This table gives calculated values of formation energy and mean nearest-neighbour distance for 8 crystals of space group Imm2. The calculations were done with PET-OMat-S in UPET 0.3.1. Bear in mind that the mean atomic mass needs no calculation of this kind, since it comes straight from the formula.

```
crystal       formation energy (eV/atom)  mean nearest-neighbour distance (Å)  mean atomic mass (u)
B3SbP2                            -0.080                                 2.00                 36.02
YSc2GaN4                          -1.350                                 2.16                 38.07
ZrVMoN3                           -0.818                                 1.97                 46.69
Li3Co4Ni2Ge3                      -0.279                                 2.42                 49.32
AlGa2InAsP3                       -0.376                                 2.42                 56.14
TiTaVSi3                          -0.168                                 2.49                 60.67
Ga5As3P2                          -0.362                                 2.42                 63.53
Eu2MnCrBi4                        -0.253                                 3.12                155.85
```

- Broadly speaking, where the mean nearest-neighbour distance is larger, the mean atomic mass is higher as well.
- Compare B3SbP2 with ZrVMoN3. Although B3SbP2 has the larger mean nearest-neighbour distance of the two (2.00 Å and 1.97 Å), its mean atomic mass of 36.02 u is lower than the 46.69 u of ZrVMoN3.
- The largest mean nearest-neighbour distance in this table is that of Eu2MnCrBi4, 3.12 Å, while the smallest is that of ZrVMoN3, 1.97 Å.